Each row is one of 7 crystals that contain oxygen, and the columns give its transverse speed of sound, Young's modulus and density of states near the Fermi level as calculated with PBEsol using VASP 6.6.1.

\begin{tabular}{lrrrr}
\hline
crystal & structure & transverse speed of sound (km/s) & Young's modulus (GPa) & DOS within 0.2 eV of the Fermi level (states/eV per atom) \\
\hline
NbVCO & P3m1 & 4.235 & 334.77 & 0.480 \\
Ba2TiTaO6 & Fm-3m & 3.761 & 267.62 & 0.221 \\
TiNbPb2O6 & P4/mmm & 3.030 & 207.13 & 0.242 \\
SbO2 & fluorite & 2.937 & 165.11 & 0.479 \\
SrPd2O6 & P-31m & 2.499 & 89.93 & 1.107 \\
CuO & wurtzite & 1.814 & 56.73 & 1.117 \\
HgNO3 & R3m & 0.937 & 15.74 & 0.231 \\
\hline
\end{tabular}

Every crystal holds the same rank in Young's modulus as in transverse speed of sound. Start with the extremes: the Young's modulus is highest for NbVCO, at 334.77 GPa, and lowest for HgNO3, at 15.74 GPa.